With GPAW 26.7.0, the densities of states near the Fermi level were computed at the PBE level for 19 crystals of two elements, which are collected in the following table. Prior to these calculations, all structures were relaxed with PBEsol. The mean atomic mass listed in the table follows from the formula of each crystal rather than from the computed results.

| crystal | mean atomic mass (u) | DOS within 0.2 eV of the Fermi level (states/eV per atom) |
|---|---|---|
| Ni3Ru (Pmmn) | 69.29 | 1.78 |
| Ta7W (P2/m) | 181.31 | 1.14 |
| CuO (wurtzite) | 39.77 | 1.12 |
| AgSe (zinc blende) | 93.42 | 0.86 |
| Sb2Te3 (Immm) | 125.26 | 0.65 |
| ScSe (rock salt) | 61.96 | 0.59 |
| AlW (Cmm2) | 105.41 | 0.50 |
| MnBi (NiAs type) | 131.96 | 0.49 |
| Ga3Ni5 (Cmmm) | 62.83 | 0.47 |
| Si3Sn (Cm) | 50.74 | 0.43 |
| NiSi (NiAs type) | 43.39 | 0.42 |
| Hf4Al3 (P6/mmm) | 113.56 | 0.42 |
| BaSn (Cmcm) | 128.02 | 0.39 |
| HgTe (I-4m2) | 164.09 | 0.39 |
| InPd (CsCl type) | 110.62 | 0.34 |
| ZrSi2 (Fddd) | 49.13 | 0.33 |
| ZnHg3 (I4/mmm) | 166.79 | 0.31 |
| Cd3Au (Cu3Au type) | 133.55 | 0.29 |
| TaN (wurtzite) | 97.48 | 0.21 |

No clear relation between the density of states near the Fermi level and the mean atomic mass is seen in this table.